## Calculated elastic constant C33, Poisson's ratio and elastic constant C13 for crystals that contain aluminium

What follows is a table of elastic constant C33, Poisson's ratio and elastic constant C13 for 8 crystals that contain aluminium, computed with PET-OMAD-S in UPET. Unlike the other columns, the mean atomic mass follows from the formula alone.

```json
[
  {"crystal": "Li3Al2 (R-3m)", "mean atomic mass (u)": 15, "C33 (GPa)": 84, "Poisson's ratio": 0.1704, "C13 (GPa)": 4.2},
  {"crystal": "Al2HgS4 (I-4)", "mean atomic mass (u)": 55, "C33 (GPa)": 58, "Poisson's ratio": 0.2620, "C13 (GPa)": 32.0},
  {"crystal": "AlBSb2 (R3m)", "mean atomic mass (u)": 70, "C33 (GPa)": 162, "Poisson's ratio": 0.2652, "C13 (GPa)": 36.4},
  {"crystal": "Al3Ag (P4/mmm)", "mean atomic mass (u)": 47, "C33 (GPa)": 159, "Poisson's ratio": 0.3290, "C13 (GPa)": 56.1},
  {"crystal": "AlGaPN (R3m)", "mean atomic mass (u)": 35, "C33 (GPa)": 251, "Poisson's ratio": 0.2874, "C13 (GPa)": 66.0},
  {"crystal": "MgTiAl2N4 (P-6m2)", "mean atomic mass (u)": 23, "C33 (GPa)": 320, "Poisson's ratio": 0.2980, "C13 (GPa)": 70.9},
  {"crystal": "TiAlWC (P6_3mc)", "mean atomic mass (u)": 68, "C33 (GPa)": 309, "Poisson's ratio": 0.2253, "C13 (GPa)": 106.3},
  {"crystal": "Al2GaN3 (I-4m2)", "mean atomic mass (u)": 28, "C33 (GPa)": 273, "Poisson's ratio": 0.2593, "C13 (GPa)": 147.4}
]
```

The highest Poisson's ratio in the table belongs to Al3Ag at 0.3290, and the lowest to Li3Al2 at 0.1704. No clear trend links Poisson's ratio to elastic constant C33 in this set. The Poisson's ratio of Al2HgS4 (0.2620) is close to that of Al2GaN3 (0.2593). Their elastic constant C33, however, is 58 GPa and 273 GPa respectively.